Table of substitution energy and density of states near the Fermi level for magnesium-doped crystals

For 9 magnesium-doped crystals, the table gives the substitution energy and density of states near the Fermi level, all calculated in VASP 6.6.1 at the PBEsol level.

```
crystal    crystal structure                      defect  substitution energy (eV)  DOS within 0.4 eV of the Fermi level (states/eV per atom)
ScOs2               P6_3/mmc  Mg-doped, cell of 36 atoms                      1.48                                                       0.89
Ti3Al5Co4                 Pm  Mg-doped, cell of 24 atoms                      1.35                                                       0.72
ScAg               CsCl type  Mg-doped, cell of 32 atoms                      0.57                                                       1.05
Li5AlAgSn                R3m  Mg-doped, cell of 32 atoms                      0.19                                                       0.32
Ni4As3Se5                 R3  Mg-doped, cell of 24 atoms                      0.18                                                       0.46
CaHgBi          half-Heusler  Mg-doped, cell of 24 atoms                      0.15                                                       0.52
Ga2SbP                  P3m1  Mg-doped, cell of 36 atoms                     −0.67                                                       0.11
GaCuTe2                  R3m  Mg-doped, cell of 28 atoms                     −0.82                                                       0.21
Cr2CoO4               spinel  Mg-doped, cell of 28 atoms                     −4.57                                                       0.48
```

The density of states near the Fermi level and the substitution energy mostly move together, so a higher density of states near the Fermi level usually means a higher substitution energy. Compare Mg-doped CaHgBi with Mg-doped Li5AlAgSn. Although the density of states near the Fermi level of Mg-doped CaHgBi is higher (0.52 states/eV per atom against 0.32 states/eV per atom), its substitution energy is lower, at 0.15 eV against 0.19 eV. At 1.48 eV, the substitution energy of Mg-doped ScOs2 is the highest substitution energy here. The lowest substitution energy is that of Mg-doped Cr2CoO4, at −4.57 eV. Defects are treated as neutral here, and the energies are for atoms exchanged with the pure elements.